This entry collects calculated values of the band gap and effective electron mass for 19 crystals of three elements. All calculations were carried out in VASP at the revTPSS level. The crystal structures had been relaxed with r2SCAN before these calculations were performed.

```
crystal,structure,band gap (eV),electron mass (mₑ)
TaNb3N4,Cm,0.404,0.467
HfGeO4,P-4m2,1.345,0.251
ScTaO4,I4_1/a,3.932,1.627
SiGeO4,P321,4.177,0.570
TiRuO3,Cc,0.892,1.358
Ge2PN3,P2_1,0.920,0.543
Ca2Br3Cl,Pm,4.873,0.764
Sc2Hg3Sb4,P-43m,0.403,0.401
Na3SbO4,I-43m,2.423,0.377
CdSbO3,R3,1.316,1.040
TiSiO4,P321,3.823,2.339
ZrGeO4,Pmmn,1.319,0.276
WTeO6,P4mm,1.054,0.310
Si3Sn3N8,Pm,1.532,0.283
RbAuI3,C2/m,0.774,0.318
AgPO3,R-3,1.202,0.391
Zr3Sn3N8,R3,1.091,0.266
VSiO4,I4_1md,0.836,2.072
HfSi3O8,C2/m,3.580,0.901
```

Comparing the effective electron mass with the band gap across the table reveals no evident trend. For the subset of 5 crystals that contain silicon, the average effective electron mass amounts to 1.233 mₑ, whereas the other crystals give an average of 0.599 mₑ.